**Results for crystals of two elements: Fermi velocity, density of states near the Fermi level and volume per atom**

Using r2SCAN in the unnamed code, we calculate the Fermi velocity, density of states near the Fermi level and volume per atom for each of 11 crystals of two elements. The table shows the values.

```
crystal               mean Fermi velocity (×10⁵ m/s)  DOS within 0.2 eV of the Fermi level (states/eV per atom)  volume per atom (Å³)
NbN (Cm)                                        2.82                                                        0.3                 11.95
CuPt (P4/mmm)                                   4.02                                                        0.9                 13.47
CuRu3 (P4/mmm)                                  4.08                                                        1.2                 13.14
NbRu (P4/mmm)                                   4.70                                                        1.1                 15.78
CuMo (P4/mmm)                                   5.86                                                        0.7                 13.57
TaAu3 (P4/mmm)                                  6.79                                                        0.5                 17.44
InGe (zinc blende)                              7.10                                                        0.7                 29.02
WMo2 (CdI2 type)                                7.98                                                        0.5                 15.73
CdAs (rock salt)                                8.99                                                        0.5                 22.03
Cu3Sn (I4/mmm)                                 10.34                                                        0.2                 13.99
Ag2Sn (antifluorite)                           11.55                                                        0.4                 22.59
```

Of all entries, InGe shows the largest volume per atom (29.02 Å³) and NbN the smallest volume per atom (11.95 Å³). Crystals with a larger volume per atom mostly have a higher Fermi velocity as well. The tendency does not hold for TaAu3 and Cu3Sn. Although TaAu3 has the larger volume per atom of the two, 17.44 Å³ against 13.99 Å³, its Fermi velocity of 6.79 ×10⁵ m/s is lower than the 10.34 ×10⁵ m/s of Cu3Sn. The 4 crystals that contain copper have a mean volume per atom of 13.54 Å³, the others one of 19.22 Å³.